## Band gap, volume per atom and density computed for crystals of space group P3m1

The table lists band gap, volume per atom and density for 6 crystals of space group P3m1, calculated with AM05 in ABINIT. The mean atomic mass is not a calculated result. It follows from the formula.

```json
[
  {"crystal": "AlBSbP", "mean atomic mass (u)": 48, "band gap (eV)": 0.64, "volume per atom (Å³)": 19.3, "density (g/cm³)": 4.091},
  {"crystal": "YAlBN3", "mean atomic mass (u)": 28, "band gap (eV)": 1.65, "volume per atom (Å³)": 11.1, "density (g/cm³)": 4.199},
  {"crystal": "AlGaBN3", "mean atomic mass (u)": 25, "band gap (eV)": 2.78, "volume per atom (Å³)": 9.2, "density (g/cm³)": 4.475},
  {"crystal": "AlInBN3", "mean atomic mass (u)": 32, "band gap (eV)": 1.07, "volume per atom (Å³)": 10.5, "density (g/cm³)": 5.141},
  {"crystal": "SiSn7", "mean atomic mass (u)": 107, "band gap (eV)": 0.00, "volume per atom (Å³)": 33.1, "density (g/cm³)": 5.387},
  {"crystal": "HfSiC2", "mean atomic mass (u)": 58, "band gap (eV)": 1.20, "volume per atom (Å³)": 12.9, "density (g/cm³)": 7.396}
]
```

Of all entries, AlGaBN3 reaches the largest band gap (2.78 eV), while SiSn7 has the smallest (0.00 eV). Where the volume per atom is larger, the band gap is usually smaller. YAlBN3 and AlInBN3 go against this: YAlBN3 has the larger volume per atom (11.1 Å³ against 10.5 Å³), yet its band gap is larger, 1.65 eV against 1.07 eV. Mean band gap: 1.83 eV for the 3 entries that contain nitrogen, 0.61 eV for the rest.

Whether every crystal here can actually be made is not settled by these calculations, and some are known only on paper.